**Results for crystals of space group I4/mmm: density and volume per atom**

We calculated the density and volume per atom of 12 crystals of space group I4/mmm with LDA, using VASP. The values are collected below. Mean atomic masses come directly from the formulas, not from the calculations. LDA typically underestimates volumes by a small amount, so the densities it gives are slightly overestimated.

| crystal | mean atomic mass (u) | density (g/cm³) | volume per atom (Å³) |
|---|---|---|---|
| NbRe2 | 155.1 | 16.7 | 15.4 |
| SnPb3Te2Se2 | 144.2 | 8.1 | 29.7 |
| SnPb2TeSe2 | 136.4 | 7.9 | 28.5 |
| Sn4Pb4TeSe3S4 | 112.3 | 7.2 | 26.0 |
| Sn5Te2S3 | 94.5 | 6.0 | 26.1 |
| MgAg3 | 87.0 | 8.9 | 16.3 |
| Ba2SnO4 | 65.3 | 6.8 | 16.0 |
| ZnPb2H6 | 54.0 | 8.2 | 10.9 |
| Pd3Ru2Si10 | 53.5 | 5.8 | 15.2 |
| MgZn2CdO4 | 41.4 | 6.7 | 10.3 |
| LiTi2 | 34.2 | 3.4 | 16.8 |
| MgZn2O3 | 33.8 | 6.0 | 9.3 |

Sorting by mean atomic mass roughly sorts by volume per atom too: a higher mean atomic mass mostly goes with a larger volume per atom. NbRe2 goes against this tendency. Its mean atomic mass is higher than that of Sn5Te2S3 (155.1 u against 94.5 u), yet its volume per atom is smaller (15.4 Å³ against 26.1 Å³). The largest volume per atom in the table belongs to SnPb3Te2Se2 (29.7 Å³), the smallest to MgZn2O3 (9.3 Å³).